This table covers 14 crystals of space group Pm-3m and gives volume per atom, heat capacity at 300 K, Poisson's ratio and entropy at 298 K for each. The values come from PET-OMAD-S calculations run in UPET 0.3.1.

```
crystal,volume per atom (Å³),isobaric heat capacity at 300 K (J/(K·mol of atoms)),Poisson's ratio,entropy at 298 K (J/(K·mol of atoms))
La4SbP3,28.786,24.66,0.39,43.20
La4AsP3,27.523,24.60,0.37,40.44
Sr4Se3S,28.966,24.69,0.25,39.58
Na4BrCl3,23.147,25.57,0.25,38.37
Sr4SeS3,27.417,24.34,0.24,36.26
Y4SeS3,21.023,23.43,0.33,31.18
Mg8Si3Sn,22.128,23.32,0.21,28.26
CaMg3S4,18.776,23.42,0.23,27.44
Sc3PbC,18.289,21.99,0.18,27.27
ZrIn3N4,12.602,22.31,0.28,24.38
Hf3TiC4,11.744,19.16,0.22,19.32
HfTi3N4,9.903,19.14,0.24,17.47
Zr3NbC4,12.221,18.99,0.23,16.97
Ti4CN3,9.411,17.88,0.23,13.76
```

No crystal in the table exceeds Sr4Se3S in volume per atom, at 28.966 Å³. None falls below Ti4CN3, at 9.411 Å³. Entropy at 298 K and volume per atom go together, as a rule. A higher entropy at 298 K mostly comes with a larger volume per atom.

One exception is La4SbP3. Its entropy at 298 K is higher than that of Sr4Se3S, 43.20 J/(K·mol of atoms) against 39.58 J/(K·mol of atoms). Yet its volume per atom is smaller, 28.786 Å³ against 28.966 Å³. Split the table. The 3 crystals that contain titanium average 10.353 Å³ in volume per atom, the remaining ones 21.898 Å³.